Results for crystals that contain aluminium: elastic constant C33, mean nearest-neighbour distance and Young's modulus

For 9 crystals that contain aluminium, the elastic constant C33, mean nearest-neighbour distance and Young's modulus were calculated with PET-OMat-S, using UPET 0.3.1, and are collected in the table below.

```
crystal,C33 (GPa),mean nearest-neighbour distance (Å),Young's modulus (GPa)
VAlSb (P3_112),256,2.7487,206.4
AlGaIn2N4 (P3m1),288,1.9925,186.8
Al4In4AsN7 (P3m1),244,2.0105,144.1
Al2Ga6AsP7 (P3m1),167,2.3929,116.1
Al2Au (CdI2 type),238,2.6908,108.5
AlGa2As2P (P3m1),138,2.4329,102.1
AlGa6As4N3 (R3m),182,2.1821,99.7
Al2Ga3BiAs4 (R3m),108,2.5106,76.1
Al8Ge5B (R-3m),106,2.4766,40.7
```

Of the crystals in the table, VAlSb has the highest Young's modulus (206.4 GPa) and Al8Ge5B has the lowest Young's modulus (40.7 GPa). As a tendency, a higher Young's modulus goes with a higher elastic constant C33. A few crystals may depart from it. Not every pair follows the tendency. VAlSb has the higher Young's modulus (206.4 GPa, compared with 186.8 GPa for AlGaIn2N4), yet its elastic constant C33 is lower (256 GPa, compared with 288 GPa).

These results do not tell us whether each crystal can actually be made. Some of them are known only from calculations.